Calculated density of states near the Fermi level and Fermi velocity of crystals that contain tantalum

The following values are calculated, not measured: density of states near the Fermi level and Fermi velocity for 8 crystals that contain tantalum, obtained with LDA in Elk. Structural relaxation was carried out separately, with PBE, prior to these calculations. The mean atomic mass requires no calculation beyond the formula itself.

```
crystal    structure  mean atomic mass (u)  DOS within 0.2 eV of the Fermi level (states/eV per atom)  mean Fermi velocity (×10⁵ m/s)
ZrTaCN          P3m1                  74.5                                                       0.22                           5.324
TaMo       CsCl type                 138.4                                                       0.61                           7.775
TaBiS2          R-3m                 113.5                                                       0.66                           4.288
TaMo            Cmmm                 138.4                                                       0.70                           6.699
TaW             Cmmm                 182.4                                                       0.73                           6.525
LuTaS2          R-3m                 105.0                                                       0.74                           4.598
YTaS2           R-3m                  83.5                                                       0.88                           3.809
TaGe     zinc blende                 126.8                                                       0.88                           3.624
```

On the whole, the density of states near the Fermi level runs against the Fermi velocity: where the Fermi velocity is higher, the density of states near the Fermi level is usually lower. One departure from the trend: TaMo (Cmmm) has a higher Fermi velocity than ZrTaCN (6.699 ×10⁵ m/s versus 5.324 ×10⁵ m/s), while its density of states near the Fermi level is higher (0.70 states/eV per atom versus 0.22 states/eV per atom).